# Computed elastic constant C11, Poisson's ratio and bulk modulus across a set of crystals that contain bismuth

Listed here are 16 crystals that contain bismuth together with their elastic constant C11, Poisson's ratio and bulk modulus, which were obtained from PET-OMat-S calculations in UPET.

```
crystal           structure  C11 (GPa)  Poisson's ratio  bulk modulus (GPa)
ScTi2BiO6                R3     267.03           0.3475               150.9
Ba2VBiO6               I4/m     189.66           0.3444               124.8
LuFeBi2O6                R3     185.00           0.3075                96.3
CoRhBiAs               P3m1     150.56           0.3815               121.9
ThBi              CsCl type      95.27           0.3673                74.0
Al3BiSbP               P3m1      91.28           0.2685                51.4
Ga4In4BiSb3As4          R3m      83.96           0.2598                44.2
LiBi                 P4/mmm      70.10           0.3923                34.5
AlGaBi2                 R3m      68.27           0.2599                36.3
NbMnBi2               P-3m1      63.91           0.3094                55.3
InBi                 P4/nmm      58.38           0.3688                39.0
Mg3Bi            Cu3Au type      50.99           0.3998                35.7
InBiTe2                R-3m      44.80           0.2630                24.8
KBi2            cubic Laves      42.27           0.3269                30.2
Ag3BiS3                 R3c      42.10           0.3495                22.4
Cs5Sr2Bi3            I4/mmm      21.89           0.2635                12.2
```

Crystals with a higher bulk modulus tend to have a higher elastic constant C11 as well. Compared with LiBi, InBi has a higher bulk modulus (39.0 GPa vs. 34.5 GPa) and still a lower elastic constant C11 (58.38 GPa vs. 70.10 GPa), contrary to the trend.

Calculations of this kind do not show whether all of these crystals can be made, and some of them exist only on paper.